The table lists the work function and density of states near the Fermi level of 8 films that contain molybdenum, calculated with vdW-DF-C09 in SIESTA. The crystal structures had been relaxed beforehand with PBEsol.

<table>
<tr><th>crystal</th><th>crystal structure</th><th>film</th><th>work function (eV)</th><th>DOS within 0.2 eV of the Fermi level (states/eV per atom)</th></tr>
<tr><td>FeMoSi2(001)</td><td>P2_1</td><td>4.7 Å</td><td>3.9</td><td>0.9</td></tr>
<tr><td>HfMoN2(11-20)</td><td>P-6m2</td><td>8.9 Å</td><td>3.8</td><td>0.6</td></tr>
<tr><td>Zr2MoN3(10-10)</td><td>–</td><td>8 Å, Mo at the surface</td><td>3.6</td><td>0.6</td></tr>
<tr><td>MoSiGe(110)</td><td>I4mm</td><td>4.6 Å</td><td>4.3</td><td>0.7</td></tr>
<tr><td>TiMoN(110)</td><td>I4_1md</td><td>4.4 Å</td><td>3.4</td><td>1.0</td></tr>
<tr><td>MoP(11-20)</td><td>WC type</td><td>6.4 Å</td><td>4.6</td><td>0.8</td></tr>
<tr><td>W5Mo2(110)</td><td>C2/m</td><td>8.6 Å</td><td>4.3</td><td>0.8</td></tr>
<tr><td>Ti2Mo2CN(100)</td><td>I-4m2</td><td>8.4 Å</td><td>3.6</td><td>0.7</td></tr>
</table>

The density of states near the Fermi level and the work function do not appear to be related in any clear way here. Averaged over the 4 crystals that contain nitrogen, the work function is 3.6 eV. For the remaining crystals the average is 4.3 eV. At the ends of the range of the work function stand MoP(11-20) (4.6 eV) and TiMoN(110) (3.4 eV).